### Calculated density of states near the Fermi level and density for crystals that contain selenium

Here we look at 13 crystals that contain selenium. Their density of states near the Fermi level and density were calculated with PBE+D3(BJ), using the unnamed code, and are given in the table. Unlike the other columns, the mean atomic mass is taken from the formula and not from the calculations.

| crystal | structure | DOS within 0.2 eV of the Fermi level (states/eV per atom) | density (g/cm³) | mean atomic mass (u) |
|---|---|---|---|---|
| HfTaSe4 | P2/m | 0.3 | 8.34 | 112.55 |
| InSe | zinc blende | 0.6 | 4.68 | 96.90 |
| NbW2Se3S3 | Cm | 0.4 | 7.77 | 88.19 |
| NbWSe4 | P-6m2 | 0.5 | 8.01 | 98.77 |
| AuBSe2 | P3m1 | 0.3 | 7.98 | 91.43 |
| PtSeS | P-6m2 | 0.6 | 9.05 | 102.04 |
| NbPtSe3S | P3m1 | 0.5 | 7.53 | 92.83 |
| HfTaSe4 | P-6m2 | 0.5 | 8.44 | 112.55 |
| NaGaSeS | P-6m2 | 0.5 | 3.42 | 50.94 |
| ZrSnSe4 | C2/m | 0.2 | 5.78 | 87.64 |
| TaSeS | P2_1/m | 0.5 | 7.92 | 97.33 |
| YPTe2Se2 | P-6m2 | 0.4 | 5.64 | 88.84 |
| Ti3Te2Se4 | P-3m1 | 0.4 | 6.00 | 79.41 |

Of all the crystals in the table, PtSeS has the highest density (9.05 g/cm³) and NaGaSeS the lowest (3.42 g/cm³). Crystals with a higher density mostly also have a higher mean atomic mass. This does not hold for NbW2Se3S3 and InSe, though: the density of NbW2Se3S3 is higher (7.77 g/cm³ compared with 4.68 g/cm³), yet its mean atomic mass is lower than that of InSe (88.19 u compared with 96.90 u). InSe is less dense than NbW2Se3S3 because its volume per atom of 34.4 Å³ is larger than the 18.9 Å³ of NbW2Se3S3. The bigger volume more than cancels out the heavier atoms. We split the table into the 3 crystals that contain tantalum and the others. The mean density is 8.23 g/cm³ for the first group and 6.59 g/cm³ for the second.